# Crystals of space group I-42m: linear thermal expansion coefficient at 300 K, transverse speed of sound, Grüneisen parameter and extinction coefficient at 589 nm

Here are 6 crystals of space group I-42m with their linear thermal expansion coefficient at 300 K, transverse speed of sound, Grüneisen parameter and extinction coefficient at 589 nm. These values come from PBEsol calculations run in VASP 6.6.1.

```
crystal     linear thermal expansion at 300 K (×10⁻⁶/K)  transverse speed of sound (km/s)  Grüneisen parameter at 300 K  extinction coefficient at 589 nm
Zr3HfO8                                           11.40                               3.2                           2.3                             0.000
ZnCu2GeS4                                          7.75                               2.8                           1.0                             0.681
ZnCu2SiSe4                                         7.59                               2.4                           0.9                             0.733
ZnCu2GeSe4                                         7.86                               2.3                           0.9                             0.666
Cu2ZnSnSe4                                         7.42                               2.1                           0.8                             0.814
CdCu2SiTe4                                         7.37                               2.0                           0.9                             1.036
```

Here the order by extinction coefficient at 589 nm is the exact reverse of the order by linear thermal expansion coefficient at 300 K for every crystal in the table. Of all the entries, Zr3HfO8 has the lowest extinction coefficient at 589 nm (0.000), while CdCu2SiTe4 has the highest (1.036).